# The Young's modulus, elastic constant C44, volume per atom and elastic constant C11 of crystals of space group P4/mbm

We calculated the Young's modulus, elastic constant C44, volume per atom and elastic constant C11 of 8 crystals of space group P4/mbm using PET-MAD-S 1.6 as implemented in UPET. The table below collects the values.

```
crystal,Young's modulus (GPa),C44 (GPa),volume per atom (Å³),C11 (GPa)
CsAsTe2,19,9.2,39.7,19
La2Pd2Bi,65,21.7,25.6,96
V2Al5,184,48.9,15.4,239
Rb3SiH7,22,8.1,15.8,26
Cs2IF,16,6.5,40.9,20
TiTa2Si2,306,127.9,15.3,338
RbAsTe2,20,7.3,36.8,20
KAsTe2,22,6.9,34.2,22
```

Crystals with a higher Young's modulus mostly had a smaller volume per atom. Not every pair followed this tendency. La2Pd2Bi had the higher Young's modulus (65 GPa against 22 GPa for Rb3SiH7), yet its volume per atom was larger: 25.6 Å³ against 15.8 Å³.

Where only one element changed, moving down its group, the volume per atom went up steadily: KAsTe2 34.2 Å³, RbAsTe2 36.8 Å³, CsAsTe2 39.7 Å³. At one end of the range was Cs2IF, with a volume per atom of 40.9 Å³. At the other was TiTa2Si2, with 15.3 Å³.